Computed Poisson's ratio, lattice parameter c and transverse speed of sound for crystals of space group R32 that contain nitrogen

Using the unnamed code at the r2SCAN level, I obtained the Poisson's ratio, lattice parameter c and transverse speed of sound for 7 crystals of space group R32 that contain nitrogen, as tabulated below. The mean atomic mass in the table is not a result of the calculations but follows directly from each formula.

```
crystal  mean atomic mass (u)  Poisson's ratio   c (Å)  transverse speed of sound (km/s)
TaW2N3                  98.44           0.2793  8.6260                             3.557
TaMo2N3                 69.15           0.2698  8.5310                             4.213
Ta2WN3                  97.96           0.2559  8.6132                             3.756
TaNb2N3                 68.13           0.2156  8.6372                             4.786
Ta2VN3                  75.81           0.2136  8.4155                             4.480
Ta2NbN3                 82.80           0.2118  8.6451                             4.433
TaV2N3                  54.14           0.2081  8.1690                             5.135
```

I find the highest transverse speed of sound for TaV2N3 and the lowest for TaW2N3, at 5.135 km/s and 3.557 km/s respectively. As a rule, though not without exceptions, the crystals with a higher transverse speed of sound are those whose mean atomic mass is lower. An exception: Ta2VN3 has a higher transverse speed of sound than TaMo2N3 (4.480 km/s against 4.213 km/s), yet its mean atomic mass of 75.81 u is higher than the 69.15 u of TaMo2N3.